Calculated elastic constant C11, estimated Vickers hardness, transverse speed of sound and longitudinal speed of sound of crystals of space group P-4m2

Each row of the table corresponds to one of 8 crystals of space group P-4m2 and gives its elastic constant C11, estimated Vickers hardness, transverse speed of sound and longitudinal speed of sound. The values were calculated with PET-OMat-S using UPET 0.3.1.

| crystal | C11 (GPa) | estimated Vickers hardness (GPa) | transverse speed of sound (km/s) | longitudinal speed of sound (km/s) |
|---|---|---|---|---|
| SnC3 | 301.8 | 14.9 | 3.993 | 7.32 |
| B2SbAs | 238.4 | 14.1 | 4.074 | 6.42 |
| Si11Sn | 160.9 | 8.1 | 4.416 | 7.43 |
| GeSn4C3 | 140.8 | 6.5 | 2.608 | 4.75 |
| Al2AsP | 139.3 | 6.4 | 3.770 | 6.60 |
| Ga2SbP | 114.3 | 5.5 | 2.748 | 4.66 |
| InAlSb2 | 77.5 | 3.4 | 2.154 | 3.89 |
| In6Sb5N | 69.8 | 2.8 | 1.812 | 3.44 |

The elastic constant C11 is highest for SnC3, with 301.8 GPa, and lowest for In6Sb5N, with 69.8 GPa. Sorted by estimated Vickers hardness, the crystals appear in precisely the same sequence as when sorted by elastic constant C11.